The table lists 18 crystals that contain molybdenum. For each, the formation energy, mean nearest-neighbour distance and minimum direct gap come from r2SCAN+D3(BJ) calculations run in the unnamed plane-wave code.

```
crystal            formation energy (eV/atom)  mean nearest-neighbour distance (Å)  minimum direct gap (eV)
Sr2ZnMoO6 (I4/m)                       -2.635                                 2.06                      2.7
Sr2MgMoO6 (I4/m)                       -2.949                                 2.06                      2.6
MgMoN2 (P6_3/mmc)                      -1.134                                 2.12                      1.8
Mo2SeS3 (Pm)                           -0.985                                 2.42                      1.7
WMo3S8 (Imm2)                          -1.051                                 2.40                      1.7
W2MoSeS5 (Cm)                          -0.958                                 2.41                      1.6
W2Mo3Se7S3 (Cm)                        -0.803                                 2.46                      1.6
WMoS4 (P-6m2)                          -1.033                                 2.40                      1.6
WMoS4 (P-3m1)                          -1.033                                 2.40                      1.6
Mo3TeSeS4 (Cm)                         -0.876                                 2.44                      1.5
WMoTe2S2 (Cm)                          -0.593                                 2.50                      1.1
Mo4Te3Se5 (Pm)                         -0.567                                 2.57                      1.1
Mo2Te3Se (P3m1)                        -0.393                                 2.66                      0.8
Mo2Se3S (P-3m1)                        -0.822                                 2.49                      0.8
WMoSe2S2 (P-6m2)                       -0.830                                 2.47                      0.7
MoTeSe (P-6m2)                         -0.496                                 2.62                      0.5
MoSiSn (P3_212)                         0.007                                 2.72                      0.5
WMoTe2Se2 (P-6m2)                      -0.388                                 2.63                      0.4
```

In most cases, the crystal with the larger minimum direct gap has the smaller mean nearest-neighbour distance. An exception is Mo2SeS3: its minimum direct gap is larger than that of WMoS4 (P-6m2) (1.7 eV against 1.6 eV), yet its mean nearest-neighbour distance is larger (2.42 Å against 2.40 Å). The minimum direct gap is largest for Sr2ZnMoO6 (2.7 eV) and smallest for WMoTe2Se2 (0.4 eV).